**Calculated volume per atom, longitudinal speed of sound, elastic constant C44 and shear modulus of crystals of two elements**

The table lists the volume per atom, longitudinal speed of sound, elastic constant C44 and shear modulus of 9 crystals of two elements, calculated with PBE in VASP.

| crystal | volume per atom (Å³) | longitudinal speed of sound (km/s) | C44 (GPa) | shear modulus (GPa) |
|---|---|---|---|---|
| GeSn (zinc blende) | 30.0 | 3.98 | 36.33 | 29 |
| InP (wurtzite) | 26.4 | 4.70 | 25.94 | 31 |
| ScIn3 (Cu3Au type) | 23.4 | 3.51 | 20.72 | 21 |
| GaP (zinc blende) | 20.9 | 6.01 | 64.43 | 51 |
| CaPt2 (cubic Laves) | 19.1 | 4.13 | 69.45 | 59 |
| Al3Co (Cu3Au type) | 13.7 | 6.94 | 61.64 | 59 |
| ScN (P6_3/mmc) | 13.6 | 8.39 | 130.23 | 70 |
| SnO2 (rutile) | 12.6 | 6.55 | 84.36 | 84 |
| VMn (CsCl type) | 11.8 | 7.39 | 90.92 | 122 |

GeSn has the largest volume per atom in the table (30.0 Å³), and VMn has the smallest volume per atom (11.8 Å³). A higher shear modulus is mostly accompanied by a smaller volume per atom. GeSn deviates from this trend: its shear modulus (29 GPa) exceeds that of ScIn3 (21 GPa), yet its volume per atom (30.0 Å³) is larger than that of ScIn3 (23.4 Å³).